### Numerical results for point defects in crystals that contain hafnium: change in volume per atom, distance to the site's neighbours and substitution energy

This table contains 11 point defects in crystals that contain hafnium. For each, the change in volume per atom, distance to the site's neighbours and substitution energy were calculated with PET-OMat-S in UPET.

| crystal | crystal structure | defect | change in volume (%) | mean distance to neighbours (Å) | substitution energy (eV) |
|---|---|---|---|---|---|
| Hf3Ru2 | P6_3/m | Fe-doped, cell of 30 atoms | −1.2 | 2.224 | −0.23 |
| HfNbAlC | P-3m1 | Ti-doped, cell of 32 atoms | −1.1 | 2.147 | 0.02 |
| Hf5TiN6 | P-3m1 | Zr-doped, cell of 48 atoms | 0.2 | 2.283 | 0.02 |
| HfTi2MoN4 | P3m1 | Zr-doped, cell of 32 atoms | 0.2 | 2.257 | 0.07 |
| SrHfO3 | Pnma | Zr-doped, cell of 40 atoms | 0.3 | 2.109 | 0.45 |
| HfCoNiSi2 | I-4m2 | As-doped, cell of 25 atoms | 0.8 | 2.329 | 0.72 |
| HfH2 | I4/mmm | W-doped, cell of 48 atoms | −1.1 | 1.946 | 2.66 |
| HfN | rock salt | Mn-doped, cell of 32 atoms | −0.4 | 2.280 | 2.69 |
| Hf4C3N | Pm-3m | Sn-doped, cell of 32 atoms | 0.5 | 2.348 | 5.96 |
| Zr2Hf3N5 | R-3m | Sn-doped, cell of 30 atoms | 2.2 | 2.452 | 6.06 |
| HfTiC2 | R-3m | Ag-doped, cell of 28 atoms | 1.1 | 2.317 | 6.53 |

- Of all entries, Sn-doped Zr2Hf3N5 has the largest distance to the site's neighbours (2.452 Å) and W-doped HfH2 the smallest distance to the site's neighbours (1.946 Å).
- Across the table, the change in volume per atom mostly increases with the distance to the site's neighbours.
- The tendency does not hold for Mn-doped HfN compared with Zr-doped SrHfO3. Although the distance to the site's neighbours of Mn-doped HfN is larger, at 2.280 Å against 2.109 Å, its change in volume per atom of −0.4 % is smaller than the 0.3 % of Zr-doped SrHfO3.
- The 5 crystals that contain nitrogen have a mean distance to the site's neighbours of 2.324 Å, the others a mean of 2.179 Å.